Using PBE as implemented in GPAW, we computed the maximum shift of a host atom, defect formation energy and outward shift of the neighbours of 11 point defects in crystals that contain indium. The table below summarizes these values.

```
crystal	crystal structure	defect	max. shift of a host atom (Å)	defect formation energy (eV)	mean outward shift of neighbours (Å)
AlIn3As4	Pmm2	Al-on-In antisite (site 1 of 2), cell of 32 atoms	0.15	-0.41	-0.1
NaInSO	Pmm2	In-on-Na antisite, cell of 32 atoms	0.08	1.57	0.0
InCuGeS4	I-4	Cu-on-Ge antisite, cell of 35 atoms	0.10	2.15	0.0
AlInAs2	R3m	In vacancy, cell of 27 atoms	0.46	3.07	-0.3
AlInAsP	R3m	Al vacancy, cell of 27 atoms	0.61	3.92	-0.1
GaInAs2	P-4m2	As vacancy, +1.5% biaxial strain in the (001) plane, cell of 31 atoms	0.56	2.59	-0.1
Al2In2Te3Se3	–	Te-on-Se antisite (next to 1 Al and 2 In), sheet, cell of 20 atoms	0.18	0.60	0.1
Ga2InSb3	P3m1	Ga-on-In antisite, cell of 24 atoms	0.14	-0.16	-0.1
Al3InAs4	Amm2	In-on-As antisite (next to 4 Al), cell of 32 atoms	0.25	3.00	0.2
In2AsP	R3m	As vacancy, cell of 27 atoms	0.47	2.34	-0.2
GaInS2	–	Ga vacancy, sheet, cell of 35 atoms	1.32	2.65	-0.6
```

Crystals with a higher defect formation energy tend to have a larger maximum shift of a host atom as well. An exception is the In-on-Na antisite in NaInSO: its defect formation energy is higher than that of the Al-on-In antisite in AlIn3As4 (1.57 eV against -0.41 eV), yet its maximum shift of a host atom is smaller (0.08 Å against 0.15 Å). The values of the defect formation energy span from -0.41 eV, found for the Al-on-In antisite in AlIn3As4, to 3.92 eV, found for the Al vacancy in AlInAsP.